Crystals of space group Cm: band gaps

Here we list 6 crystals of space group Cm together with their band gaps. The values are results of MS-PBEl calculations that we run in VASP. All structures come from a prior relaxation with r2SCAN+D3(BJ). The column for mean atomic mass comes from the formula alone.

```
crystal,band gap (eV),mean atomic mass (u)
In5BiSe9,0.93,99.6
TaNbS4,0.00,67.0
HfTiVTe2S4,0.00,73.4
ReWS4,0.00,83.0
In5BiTe9,0.20,128.8
In5BiS9,1.48,71.4
```

Along In5BiS9 1.48 eV, In5BiSe9 0.93 eV, In5BiTe9 0.20 eV, where one element moves down its group, the band gap falls step by step. The band gap does not follow the mean atomic mass in any clear way here. The 3 crystals that contain indium have a mean band gap of 0.87 eV, the others one of 0.00 eV.